**Mean nearest-neighbour distance and formation energy for crystals of space group I4/mmm that contain silver**

I calculated the mean nearest-neighbour distance and formation energy for 14 crystals of space group I4/mmm that contain silver with PBEsol, using SIESTA 5.4.2, and list the results below. I did not calculate the mean atomic mass. It follows from the chemical formula.

| crystal | mean nearest-neighbour distance (Å) | mean atomic mass (u) | formation energy (eV/atom) |
|---|---|---|---|
| Li2AgF3 | 2.023 | 30 | -2.24 |
| Li4AgCl5 | 2.536 | 31 | -1.69 |
| Y2AgO4 | 2.164 | 50 | -2.63 |
| CaCdAg4I2N2 | 2.469 | 87 | -0.14 |
| Ag5Br4F | 2.556 | 88 | -0.50 |
| CaAg3 | 2.982 | 91 | -0.18 |
| CuAg3 | 2.801 | 97 | 0.09 |
| AgTeSe2 | 2.823 | 98 | -0.02 |
| YAg2 | 2.982 | 102 | -0.35 |
| AgTe2Se | 2.897 | 111 | -0.02 |
| In4Ag3 | 3.006 | 112 | 0.02 |
| Ag3Pt | 2.830 | 130 | 0.03 |
| Ta2Ag3 | 2.822 | 137 | 0.28 |
| AgAu2 | 2.814 | 167 | -0.02 |

As a rule, a larger mean nearest-neighbour distance goes with a higher mean atomic mass in this table, with some exceptions. CaAg3 and AgAu2 go against this: CaAg3 has the larger mean nearest-neighbour distance of the two (2.982 Å against 2.814 Å), yet its mean atomic mass is lower (91 u against 167 u). With mean nearest-neighbour distance values of 2.801 Å and 2.814 Å, CuAg3 and AgAu2 are almost equal in this respect, yet their mean atomic mass differs clearly: 97 u against 167 u. I find the largest value of mean nearest-neighbour distance for In4Ag3, 3.006 Å, and the smallest for Li2AgF3, 2.023 Å.